## Crystals of space group Amm2 that contain oxygen compared by minimum direct gaps

Using the unnamed code at the HSE06 level, the minimum direct gaps were obtained for 12 crystals of space group Amm2 that contain oxygen. They are listed below. The geometries used here come from relaxations with PBEsol. The mean atomic mass is fixed by the formula and is not an output of the calculations.

```
crystal    minimum direct gap (eV)  mean atomic mass (u)
K2TaVO6                        3.7                    41
BaSrZr2O6                      5.2                    50
ZrTiPb2O6                      3.5                    65
KScTi2O6                       4.6                    28
SrCaTi2O6                      4.0                    32
HfTiPb2O6                      3.6                    74
MoPbO5                         1.8                    55
BaSrHf2O6                      4.6                    68
NbInPb2O6                      4.0                    72
MgZn7O8                        2.7                    38
WPbO5                          2.5                    67
WSnO5                          1.7                    55
```

BaSrZr2O6 has the largest minimum direct gap in the table (5.2 eV) and WSnO5 the smallest (1.7 eV). The minimum direct gap does not follow the mean atomic mass in any evident way in these data. With almost equal mean atomic masses, 68 u for BaSrHf2O6 and 67 u for WPbO5, the two still differ clearly in minimum direct gap (4.6 eV, 2.5 eV).